For this numerical experiment the shortest interatomic distances of 12 crystals that contain nickel were calculated with PBEsol, using the unnamed code, and the results are collected in the following table. The column giving the mean atomic mass is determined by the formula of each crystal rather than by the calculations.

| crystal | mean atomic mass (u) | shortest distance (Å) |
|---|---|---|
| Ni3Ge (Cu3Au type) | 62.2 | 2.493 |
| ZnNi3N (Pm-3m) | 51.1 | 1.855 |
| MnNi3 (Cu3Au type) | 57.8 | 2.478 |
| CaNi5 (P6/mmm) | 55.6 | 2.391 |
| NiS2 (Pnnm) | 40.9 | 2.099 |
| Al3Ni (Pnma) | 34.9 | 2.429 |
| GaNi (CsCl type) | 64.2 | 2.488 |
| In2Ni3Se2 (R-3m) | 80.5 | 2.268 |
| NiPt (P4/mmm) | 126.9 | 2.604 |
| Ni3Sn (Cu3Au type) | 73.7 | 2.600 |
| Ni3N (P6_322) | 47.5 | 1.857 |
| LaNiO3 (cubic perovskite) | 49.1 | 1.890 |

- The shortest interatomic distance of NiPt, 2.604 Å, is the largest in the set, whereas that of ZnNi3N, 1.855 Å, is the smallest.
- As a rule, though not without exceptions, the crystals with a larger shortest interatomic distance are also those with a higher mean atomic mass.
- One pair that departs from this trend is Al3Ni and ZnNi3N. Although the shortest interatomic distance of Al3Ni is larger (2.429 Å compared with 1.855 Å), its mean atomic mass of 34.9 u is lower than the 51.1 u found for ZnNi3N.
- NiPt and Ni3Sn have nearly the same shortest interatomic distance, 2.604 Å and 2.600 Å, but clearly different values of mean atomic mass, namely 126.9 u and 73.7 u.